# Crystals that contain barium compared by volume per atom and formation energy

We calculated the volume per atom and formation energy of 7 crystals that contain barium with PET-MAD-S 1.6, using UPET, and collected the results in the table below. Unlike the other columns, the mean atomic mass is simply worked out from the formula.

| crystal | volume per atom (Å³) | mean atomic mass (u) | formation energy (eV/atom) |
|---|---|---|---|
| BaYMg4 (P-6m2) | 30.0 | 54 | -0.08 |
| Ba3Zr3In2N2 (P-4m2) | 25.0 | 94 | -0.50 |
| BaAs2 (P6/mmm) | 28.6 | 96 | -0.89 |
| Ba2YInSe5 (Cmc2_1) | 30.4 | 97 | -1.95 |
| BaTiS3 (cubic perovskite) | 22.5 | 56 | -1.96 |
| KBaI3 (P4/mbm) | 54.3 | 111 | -1.98 |
| BaBPF10 (P-62m) | 14.8 | 28 | -3.33 |

For the volume per atom, the range runs from 14.8 Å³ for BaBPF10 up to 54.3 Å³ for KBaI3. Crystals with a larger volume per atom tend to have a higher mean atomic mass as well, though not in every case. The trend does not hold for BaYMg4 and Ba3Zr3In2N2. The volume per atom is 30.0 Å³ for BaYMg4 and 25.0 Å³ for Ba3Zr3In2N2, while the mean atomic mass is 54 u for BaYMg4, which is lower than the 94 u of Ba3Zr3In2N2. With volumes per atom of 30.0 Å³ and 30.4 Å³, BaYMg4 and Ba2YInSe5 are almost level, but the mean atomic mass separates them clearly: 54 u against 97 u.